Band gaps of crystals of space group I4/m: calculated values

Calculations with mBJ in VASP gave the band gaps for 6 crystals of space group I4/m, which are tabulated below. The crystal structures had been relaxed with HSE06 before these calculations. Values of the mean atomic mass were taken from the formula of each crystal rather than from the calculations.

```
crystal	band gap (eV)	mean atomic mass (u)
In6TeSe2S12	2.16	64.7
In6Te2SeS12	2.19	67.0
Mg5TeS4	3.10	37.7
Mg5TeSe4	2.34	56.5
In2SeS4	2.54	62.4
In2TeS4	2.24	69.4
```

The data showed a general tendency for the band gap to be smaller where the mean atomic mass was higher. The comparison of In2TeS4 with In6TeSe2S12 ran counter to this: a mean atomic mass of 69.4 u against 64.7 u came with a band gap of 2.24 eV against 2.16 eV, so the band gap of In2TeS4 was larger. The largest band gap in the table was found for Mg5TeS4, at 3.10 eV, and the smallest for In6TeSe2S12, at 2.16 eV.